The 8 point defects in crystals that contain arsenic below are listed with their distance to the site's neighbours and change in volume per atom, computed by HSE06 in VASP 6.6.1.

```
crystal     crystal structure                      defect  mean distance to neighbours (Å)  change in volume (%)
CdAs2                  I4_122                      25% Bi                             2.87                   7.4
Mg2Si2AsP3                 C2  Bi-doped, cell of 64 atoms                             2.69                   1.0
Zn2Si2As3P                 C2  Te-doped, cell of 32 atoms                             2.63                   2.6
AlAs              zinc blende                    12.5% Bi                             2.62                   4.4
SrCuAs               P6_3/mmc                    4.17% Sn                             2.58                   0.9
InAs              zinc blende  Au-doped, cell of 32 atoms                             2.53                  -1.0
CdGeAs2                 I-42d  Al-doped, cell of 40 atoms                             2.45                  -0.1
CaCuAs               P6_3/mmc  Ge-doped, cell of 24 atoms                             2.40                   0.6
```

Extremes of distance to the site's neighbours: maximum 2.87 Å (CdAs2 with 25% Bi), minimum 2.40 Å (Ge-doped CaCuAs). Crystals with a larger distance to the site's neighbours tend to have a larger change in volume per atom. A deviation: Bi-doped Mg2Si2AsP3 has distance to the site's neighbours 2.69 Å and change in volume per atom 1.0 %, while AlAs with 12.5% Bi has distance to the site's neighbours 2.62 Å and change in volume per atom 4.4 %. Although the distance to the site's neighbours of Bi-doped Mg2Si2AsP3 is larger, its change in volume per atom is smaller. A further exception is Au-doped InAs. Its distance to the site's neighbours of 2.53 Å is larger than the 2.40 Å of Ge-doped CaCuAs, yet its change in volume per atom of -1.0 % is smaller than the 0.6 % of Ge-doped CaCuAs.